**Mean nearest-neighbour distance and surface energy of films that contain silicon**

The table below lists the mean nearest-neighbour distance and surface energy of 8 films that contain silicon, all calculated with SevenNet-l3i5 in SevenNet 0.13.0.

| crystal | crystal structure | film | mean nearest-neighbour distance (Å) | surface energy (J/m²) |
|---|---|---|---|---|
| SrAuSi3(100) | I4mm | 6.7 Å | 2.62 | 0.507 |
| HfSiO4(100) | P4/nbm | 10.1 Å | 1.76 | 0.762 |
| SnSiO4(010) | Cmmm | 6.5 Å | 1.86 | 0.948 |
| SiC3(11-20) | R3m | 7.1 Å | 1.60 | 1.002 |
| NiPdSi2(010) | Pmn2_1 | 5.4 Å | 2.35 | 1.364 |
| ZrNi2Si2(100) | I4/mmm | 5.6 Å | 2.37 | 1.772 |
| MoSi2(100) | I4/mmm | 8.0 Å | 2.54 | 2.209 |
| Ni3W2Si(10-10) | P6_3/mmc | 12.3 Å | 2.43 | 3.224 |

The surface energy spans from 0.507 J/m² for SrAuSi3(100) up to 3.224 J/m² for Ni3W2Si(10-10). Sorting by surface energy tells little about the mean nearest-neighbour distance here, as the two do not appear to be related. For the 3 crystals that contain nickel, the mean surface energy is 2.120 J/m². The rest of the table averages 1.086 J/m².